For 8 crystals of space group P3m1 that contain iodine, minimum direct gap and lattice parameter a were calculated with optB88-vdW, using SIESTA. The results are tabulated below. Atomic masses were taken from the formulas. They are not calculation output.

| crystal | minimum direct gap (eV) | mean atomic mass (u) | a (Å) |
|---|---|---|---|
| Sc2Te2ICl | 1.4 | 84.58 | 4.04 |
| Sb2Te2ICl | 0.6 | 110.18 | 4.28 |
| Ge3SnI8 | 1.8 | 112.65 | 4.34 |
| Bi2Te2ICl | 1.0 | 139.25 | 4.38 |
| Ca3SnI8 | 2.4 | 104.51 | 4.48 |
| SnPb3I8 | 2.1 | 146.29 | 4.58 |
| Sr3SnI8 | 2.1 | 116.40 | 4.70 |
| Ba3SnI8 | 1.9 | 128.83 | 4.97 |

A larger lattice parameter a generally goes with a larger minimum direct gap, though not in every case. Ba3SnI8 and Ca3SnI8 go against this tendency. Ba3SnI8 has the larger lattice parameter a (4.97 Å against 4.48 Å), yet its minimum direct gap is smaller: 1.9 eV against 2.4 eV. Down the group, minimum direct gap falls at each step: Ca3SnI8 2.4 eV, Sr3SnI8 2.1 eV, Ba3SnI8 1.9 eV.